### Densities of states near the Fermi level of crystals of three elements

For 12 crystals of three elements, densities of states near the Fermi level were calculated with PBE using GPAW 26.7.0. The results are listed below. Geometries come from an earlier relaxation with rev-vdW-DF2. Mean atomic mass comes directly from the chemical formula, not from the calculations.

| crystal | structure | mean atomic mass (u) | DOS within 0.2 eV of the Fermi level (states/eV per atom) |
|---|---|---|---|
| Si4GeC3 | P3m1 | 27.6 | 0.22 |
| AlAuH4 | Cmmm | 38.0 | 0.02 |
| B2TeC | P3m1 | 40.3 | 0.23 |
| CaRuN2 | R3m | 42.3 | 0.42 |
| SiGe2C | P3m1 | 46.3 | 0.42 |
| PTeF | P-6m2 | 59.2 | 0.44 |
| Mo2SeS3 | P3m1 | 61.2 | 0.40 |
| Ge3Sn2C3 | P3m1 | 61.4 | 0.31 |
| RuPI | P-6m2 | 86.3 | 1.17 |
| Ge2PbC | P3m1 | 91.1 | 0.45 |
| Ga2BiCl | P-6m2 | 96.0 | 0.29 |
| TiSnTe4 | P3m1 | 112.8 | 0.57 |

- At the top of the density of states near the Fermi level range is RuPI with 1.17 states/eV per atom. At the bottom is AlAuH4 with 0.02 states/eV per atom.
- The table shows a tendency for density of states near the Fermi level to be higher where mean atomic mass is higher.
- Compare Ga2BiCl and PTeF: Ga2BiCl has the higher mean atomic mass (96.0 u, 59.2 u), yet its density of states near the Fermi level of 0.29 states/eV per atom is lower than that of PTeF, 0.44 states/eV per atom.